Calculations with PBEsol in FLEUR supplied the density of states near the Fermi level and Fermi velocity for the 9 crystals of two elements listed here. The column for mean atomic mass stands apart from the others, since it is obtained from the formula alone.

| crystal | structure | DOS within 0.2 eV of the Fermi level (states/eV per atom) | mean atomic mass (u) | mean Fermi velocity (×10⁵ m/s) |
|---|---|---|---|---|
| Al2Mo | Fmmm | 0.57 | 49.97 | 6.2 |
| CuRu2 | P4/mmm | 1.45 | 88.56 | 3.9 |
| Hf2Ni | antifluorite | 1.52 | 138.56 | 2.8 |
| Ti3Ga | I4/mmm | 0.93 | 53.33 | 2.6 |
| MgCd | P4/mmm | 0.33 | 68.36 | 12.4 |
| TaC | P6_3/mmc | 0.41 | 96.48 | 6.4 |
| HfAl | WC type | 1.05 | 102.74 | 3.8 |
| TbBi | rock salt | 8.16 | 183.95 | 0.2 |
| V3Mo | Fm-3m | 1.39 | 62.19 | 4.3 |

The table points to an inverse tendency: the density of states near the Fermi level mostly declines as the Fermi velocity grows. The tendency does not hold everywhere. For CuRu2, the Fermi velocity is 3.9 ×10⁵ m/s, above the 2.6 ×10⁵ m/s of Ti3Ga, but the density of states near the Fermi level of CuRu2, 1.45 states/eV per atom, is higher than that of Ti3Ga, 0.93 states/eV per atom. The spread in density of states near the Fermi level is bounded by MgCd, at 0.33 states/eV per atom, and TbBi, at 8.16 states/eV per atom.